Distance to the site's neighbours and maximum gap near the Fermi level of tellurium-doped crystals

What the table holds is the distance to the site's neighbours and maximum gap near the Fermi level of 14 tellurium-doped crystals, and every value comes from an r2SCAN calculation run in VASP.

```
crystal,crystal structure,defect,mean distance to neighbours (Å),max. gap near the Fermi level (eV)
SiC,P3m1,"Te-doped, cell of 40 atoms",2.1319,1.66
GaInAsP,R3m,"Te-doped, cell of 32 atoms",2.7089,0.33
InCl,Cmcm,"Te-doped, cell of 24 atoms",3.0669,0.86
BaS2,C2/c,"Te-doped, cell of 24 atoms",2.4474,1.69
AlIn2AsP2,P3m1,"Te-doped, cell of 24 atoms",2.8393,1.06
Al3AsP2,P3m1,"Te-doped, cell of 54 atoms",2.6663,1.67
AgI,I4/mmm,"Te-doped, −0.8% biaxial strain in the (001) plane, cell of 32 atoms",2.8587,0.56
AlIn3As4,P-43m,"Te-doped, cell of 32 atoms",2.8577,0.60
ZnS,zinc blende,"Te-doped, cell of 32 atoms",2.5650,2.47
KNaCl2,P4/mmm,"Te-doped, cell of 32 atoms",3.2106,3.14
Mo3Se4,R-3,"Te-doped, cell of 28 atoms",2.7397,1.22
WO3,P6/mmm,"Te-doped, cell of 24 atoms",1.9033,1.01
Al4Ga2As3P3,Pm,"Te-doped, cell of 24 atoms",2.6655,1.74
AlGa2Sb2As,Imm2,"Te-doped, cell of 30 atoms",2.7355,0.49
```

Of all the crystals here, Te-doped KNaCl2 gives the largest distance to the site's neighbours, 3.2106 Å, and Te-doped WO3 the smallest distance to the site's neighbours, 1.9033 Å. There is no obvious connection in this table between the maximum gap near the Fermi level of a crystal and its distance to the site's neighbours.